This table covers 9 point defects in crystals that contain copper. Its columns hold the maximum shift of a host atom and outward shift of the neighbours, which we obtain from PBE calculations in Quantum ESPRESSO.

\begin{tabular}{lrrrr}
\hline
crystal & crystal structure & defect & max. shift of a host atom (Å) & mean outward shift of neighbours (Å) \\
\hline
Cu2O & Pn-3m & Cu vacancy, cell of 23 atoms & 0.11 & -0.11 \\
Al3CuPt & P3m1 & Pt vacancy, cell of 29 atoms & 0.16 & -0.07 \\
TiNiCu & I4mm & Ni vacancy, cell of 26 atoms & 0.04 & -0.02 \\
TiAl4Cu & I-4m2 & Cu vacancy, cell of 23 atoms & 0.08 & -0.02 \\
CoNiCu & P3m1 & Ni-on-Co antisite, cell of 27 atoms & 0.01 & 0.00 \\
GaCuO2 & P6\_3/mmc & Cu vacancy, −1\% biaxial strain in the (0001) plane, cell of 31 atoms & 0.05 & 0.05 \\
GaInCu2O4 & Pmma & Ga-on-Cu antisite (site 2 of 2), cell of 32 atoms & 0.10 & 0.05 \\
InCuSe2 & I-42d & Se-on-In antisite, cell of 32 atoms & 0.15 & 0.07 \\
Na4CuAuP2 & C2/m & Au-on-P antisite, cell of 32 atoms & 0.25 & 0.12 \\
\hline
\end{tabular}

Of all entries, the Au-on-P antisite in Na4CuAuP2 shows the largest outward shift of the neighbours (0.12 Å), while the Cu vacancy in Cu2O shows the smallest outward shift of the neighbours (-0.11 Å). We see no clear link between the maximum shift of a host atom and the outward shift of the neighbours here.